# A table of surface energy and mean nearest-neighbour distance for films that contain gallium

Here we have 9 films that contain gallium, and for each one the table lists the surface energy and mean nearest-neighbour distance, all calculated with MACE-MPA-0 in MACE.

| crystal | crystal structure | film | surface energy (J/m²) | mean nearest-neighbour distance (Å) |
|---|---|---|---|---|
| AlGa2N3(100) | Cmc2_1 | 9.5 Å | 1.60 | 1.8918 |
| Ga2O3(100) | Pbcn | 3.7 Å | 1.20 | 1.9177 |
| Al2GaAsP2(010) | Imm2 | 7.9 Å | 0.71 | 2.3588 |
| Al5GaAs6(10-10) | P31m | 12.1 Å | 0.60 | 2.4525 |
| Ga5Sb3As2(11-20) | R3m | 6.3 Å | 0.44 | 2.5494 |
| Mn3Ga(0001) | P6_3/mmc | 4.2 Å | 1.64 | 2.6014 |
| AlGaInSb3(010) | Imm2 | 8.9 Å | 0.43 | 2.7068 |
| Ti3Al2Ga(001) | P2/m | 6.9 Å | 1.57 | 2.7521 |
| ScNbGa2(110) | P4/mmm | 4.1 Å | 1.16 | 2.7590 |

Knowing the surface energy of one of these crystals wouldn't let us guess its mean nearest-neighbour distance with any confidence. A pair worth pointing out is AlGa2N3(100) and Ti3Al2Ga(001), whose surface energy is nearly equal at 1.60 J/m² and 1.57 J/m² while their mean nearest-neighbour distance clearly isn't, at 1.8918 Å and 2.7521 Å.